# Aluminium vacancies in crystals that contain nitrogen and their calculated maximum atomic spin moment and defect formation energy

Here are 8 aluminium vacancies in crystals that contain nitrogen with their maximum atomic spin moment and defect formation energy. Every value comes from an r2SCAN calculation in VASP.

| crystal | crystal structure | defect | max. spin moment of an atom (μB) | defect formation energy (eV) |
|---|---|---|---|---|
| AlGa3P2N2 | Cm | Al vacancy, cell of 31 atoms | 0.31 | 4.39 |
| Al4InN5 | R-3m | Al vacancy (site 2 of 2), cell of 39 atoms | 0.29 | 8.37 |
| ScAlN2 | R3m | Al vacancy, cell of 27 atoms | 0.55 | 8.48 |
| ScAl2InN4 | P3m1 | Al vacancy (site 2 of 2), cell of 31 atoms | 0.56 | 8.61 |
| InAlN2 | P3m1 | Al vacancy, cell of 35 atoms | 0.49 | 8.72 |
| Ga3AlN4 | P3m1 | Al vacancy, cell of 31 atoms | 0.57 | 8.98 |
| GaAl3N4 | P3m1 | Al vacancy (site 3 of 3), cell of 31 atoms | 0.56 | 9.22 |
| Sc2AlGaN4 | I-4 | Al vacancy, cell of 31 atoms | 0.18 | 10.13 |

Sorting by defect formation energy does not put the maximum atomic spin moment in any recognisable order. The Al vacancy in Sc2AlGaN4 has the highest defect formation energy in the table, 10.13 eV, while the Al vacancy in AlGa3P2N2 has the lowest, 4.39 eV. These are neutral defects. The energies assume that atoms are exchanged with the pure elements.